**Densities of states near the Fermi level across crystals that contain tin**

Logged here are 9 crystals that contain tin with their densities of states near the Fermi level, computed at the SCAN level using GPAW. Before these calculations, all structures were relaxed with rev-vdW-DF2. The column of mean atomic mass comes from the chemical formula, not from the calculations.

| crystal | structure | mean atomic mass (u) | DOS within 0.2 eV of the Fermi level (states/eV per atom) |
|---|---|---|---|
| MgCuSn2H6 | Amm2 | 33 | 0.132 |
| Si3Ge2Sn2C3 | P3m1 | 50 | 0.194 |
| Mo3Ge2Sn2C3 | P3m1 | 71 | 0.471 |
| GeSn4C3 | Pmm2 | 73 | 0.202 |
| ZrWSnSe6 | P3m1 | 96 | 0.214 |
| Ge2Sn2Pb3C3 | P3m1 | 104 | 0.211 |
| CdSnTe2 | P4mm | 122 | 0.371 |
| Ge2SnPbTe5 | P3m1 | 123 | 0.464 |
| ReSnTe4 | P-6m2 | 136 | 0.590 |

The density of states near the Fermi level is highest for ReSnTe4 (0.590 states/eV per atom) and lowest for MgCuSn2H6 (0.132 states/eV per atom). On the whole, crystals with a higher mean atomic mass also have a higher density of states near the Fermi level. The tendency is not without exceptions. It does not hold for Ge2Sn2Pb3C3 against Mo3Ge2Sn2C3: mean atomic mass 104 u against 71 u, but density of states near the Fermi level 0.211 states/eV per atom against 0.471 states/eV per atom, so the density of states near the Fermi level of Ge2Sn2Pb3C3 is lower.